# Crystals of the ReO3 type that contain fluorine: density and lattice parameter a

Here we look at 6 crystals of the ReO3 type that contain fluorine. The table shows their density and lattice parameter a. We calculated these values with PET-OMAD-S, using UPET. The column with the mean atomic mass needs no calculation. You can get it from the formula alone.

\begin{tabular}{lrrr}
\hline
crystal & density (g/cm³) & mean atomic mass (u) & a (Å) \\
\hline
BiF3 & 4.78 & 66.5 & 4.52 \\
YF3 & 2.98 & 36.5 & 4.33 \\
LuF3 & 4.83 & 58.0 & 4.30 \\
InF3 & 4.00 & 43.0 & 4.15 \\
ScF3 & 2.60 & 25.5 & 4.02 \\
AlF3 & 2.95 & 21.0 & 3.61 \\
\hline
\end{tabular}

The mean atomic mass and the lattice parameter a tend to move together. Where the mean atomic mass is higher, the lattice parameter a is usually larger too. A few crystals may not follow this. Here is one exception. The mean atomic mass of LuF3 is 58.0 u, and that of YF3 is 36.5 u. So LuF3 has the higher mean atomic mass. But the lattice parameter a of LuF3 is smaller: 4.30 Å, compared with 4.33 Å for YF3. Which crystal has the largest lattice parameter a? The answer is BiF3, with 4.52 Å. The smallest lattice parameter a is found for AlF3, with 3.61 Å.